The following table collects Young's modulus and mean nearest-neighbour distance for 14 crystals that contain silicon. These are calculated values, obtained with SevenNet-l3i5 using SevenNet. The mean atomic mass follows from the formula alone, so it is not among the calculated results. Whether all of these crystals can be made is a question that calculations of this kind leave open, and some of them exist only on paper.

| crystal | structure | mean atomic mass (u) | Young's modulus (GPa) | mean nearest-neighbour distance (Å) |
|---|---|---|---|---|
| HgSiO3 | R32 | 55.33 | 57.47 | 1.9190 |
| CoNi2WSi8 | P2/m | 48.74 | 78.51 | 2.3383 |
| Ta2NbCo3SiGe2 | Amm2 | 89.44 | 184.31 | 2.4554 |
| Si3Sn5 | P-43m | 84.73 | 53.77 | 2.6589 |
| CoPt2Si6 | P-3m1 | 68.62 | 57.77 | 2.3569 |
| Ni8Si7Ge | R3 | 46.17 | 82.04 | 2.3686 |
| W3Si5Ge | Cm | 84.95 | 250.86 | 2.6236 |
| Zn4SiS6 | Cc | 43.81 | 66.39 | 2.2644 |
| Ti2Co2MoSi3 | Cmcm | 49.23 | 196.11 | 2.3519 |
| Cd3Ni4Si3 | Pm | 65.63 | 97.45 | 2.4137 |
| ZnCuSi2O6 | R3 | 28.11 | 93.19 | 1.8256 |
| ZrHfSi2Ge4O16 | C2/m | 36.35 | 315.65 | 1.8842 |
| LuYSi2O7 | C2 | 39.28 | 163.09 | 1.7509 |
| Si2TeS3 | C2 | 46.66 | 35.86 | 2.2149 |

The Young's modulus ranges from 35.86 GPa for Si2TeS3 to 315.65 GPa for ZrHfSi2Ge4O16. No clear connection between the Young's modulus and the mean atomic mass can be seen among the crystals listed. On average, the Young's modulus is 208.22 GPa for the 4 crystals that contain germanium and 89.96 GPa for the rest.